Calculations with r2SCAN+D3(BJ) in VASP were carried out for 9 single layers, and the resulting density of states near the Fermi level and mean nearest-neighbour distance are tabulated below.

\begin{tabular}{lrr}
\hline
crystal & DOS within 0.2 eV of the Fermi level (states/eV per atom) & mean nearest-neighbour distance (Å) \\
\hline
NbSe2 & 0.92 & 2.601 \\
GaSb & 0.39 & 2.750 \\
YCl & 1.80 & 2.767 \\
PdPtTeS & 0.59 & 2.460 \\
TaPtTe5 & 0.24 & 2.725 \\
La2CIBrN & 0.22 & 2.294 \\
Lu2CIBrN & 0.15 & 2.147 \\
W2N3 & 0.36 & 2.052 \\
CuSnO2 & 0.22 & 2.000 \\
\hline
\end{tabular}

At one end of the range lies YCl, whose density of states near the Fermi level of 1.80 states/eV per atom is the highest in the table. At the other end lies Lu2CIBrN, with 0.15 states/eV per atom. As a rule, though not without exceptions, the density of states near the Fermi level is higher for those crystals whose mean nearest-neighbour distance is larger.

If GaSb is compared with NbSe2, the tendency is seen to be reversed. The mean nearest-neighbour distance of GaSb (2.750 Å) is larger than that of NbSe2 (2.601 Å), whereas its density of states near the Fermi level (0.39 states/eV per atom) is lower than that of NbSe2 (0.92 states/eV per atom). Another case of this kind is found when TaPtTe5 is compared with PdPtTeS. The larger mean nearest-neighbour distance belongs to TaPtTe5 (2.725 Å versus 2.460 Å), but a density of states near the Fermi level of 0.24 states/eV per atom is obtained for it, which is lower than the 0.59 states/eV per atom of PdPtTeS. If the crystals that contain nitrogen are taken separately, 3 in number, their mean density of states near the Fermi level is found to be 0.24 states/eV per atom, compared with 0.69 states/eV per atom for the remainder. Although the mean nearest-neighbour distance is almost equal for GaSb (2.750 Å) and YCl (2.767 Å), a clear difference in density of states near the Fermi level is found, 0.39 states/eV per atom compared with 1.80 states/eV per atom.